### A table of band gap, density and mean nearest-neighbour distance for crystals that contain sulfur

The table below lists the band gap, density and mean nearest-neighbour distance of 12 crystals that contain sulfur, all calculated with r2SCAN in VASP.

| crystal | band gap (eV) | density (g/cm³) | mean nearest-neighbour distance (Å) |
|---|---|---|---|
| Na3CaYS4 (P-43m) | 3.4 | 2.21 | 2.70 |
| Ba2SO (Cc) | 3.1 | 4.67 | 2.66 |
| ZnS (wurtzite) | 2.8 | 4.13 | 2.33 |
| Zn5SeS4 (Imm2) | 2.4 | 4.40 | 2.34 |
| Zn3Se2S (R3) | 2.1 | 4.94 | 2.38 |
| Zn2GaAgS4 (I-4) | 1.7 | 4.43 | 2.33 |
| NbAg3Te2S2 (Cmm2) | 1.3 | 5.09 | 2.50 |
| ZnAg2SnS4 (I-4) | 1.0 | 4.78 | 2.40 |
| CuSiPS (R3m) | 0.4 | 3.64 | 2.16 |
| YCuSO (Pmm2) | 0.2 | 4.87 | 2.18 |
| CdZnS2 (Pmmm) | 0.2 | 5.48 | 2.57 |
| ZrHfW2S8 (C2/m) | 0.0 | 6.07 | 2.45 |

The density is highest for ZrHfW2S8 (6.07 g/cm³) and lowest for Na3CaYS4 (2.21 g/cm³). There is a general tendency for the density to be lower where the band gap is larger. A counterexample is Ba2SO, whose band gap (3.1 eV) is larger than that of CuSiPS (0.4 eV) but whose density (4.67 g/cm³) is higher than the value for CuSiPS (3.64 g/cm³). Zn3Se2S and ZnAg2SnS4 also go against the tendency: Zn3Se2S has the larger band gap (2.1 eV against 1.0 eV), yet its density is higher than that of ZnAg2SnS4 (4.94 g/cm³ against 4.78 g/cm³).